## Table of formation energy and density of states near the Fermi level for crystals of space group Pmc2_1

This entry gives the calculated formation energy and density of states near the Fermi level for 14 crystals of space group Pmc2_1, obtained with PBE in GPAW. The calculations do not produce the mean atomic mass. The formula alone determines it.

| crystal | mean atomic mass (u) | formation energy (eV/atom) | DOS within 0.2 eV of the Fermi level (states/eV per atom) |
|---|---|---|---|
| ZrVSi2 | 50 | -0.56 | 0.67 |
| Si2GeC | 35 | 0.21 | 0.09 |
| Co2SiGe | 55 | -0.33 | 0.70 |
| PtIrSi2 | 111 | -0.71 | 0.15 |
| YHfCoNi | 96 | -0.31 | 0.77 |
| CoCuSi2 | 45 | -0.23 | 0.32 |
| Mo2AsP | 74 | -0.40 | 0.59 |
| Ti2GaSi | 48 | -0.58 | 0.69 |
| Al2CoCu | 44 | -0.31 | 0.44 |
| GaNi2As | 66 | -0.34 | 0.38 |
| LuNbSi2 | 81 | -0.65 | 0.27 |
| ZrTaSi2 | 82 | -0.66 | 0.44 |
| HfNiGe2 | 96 | -0.30 | 0.55 |
| ZrNbSi2 | 60 | -0.74 | 0.48 |

Knowing the density of states near the Fermi level of a crystal here says little about its mean atomic mass.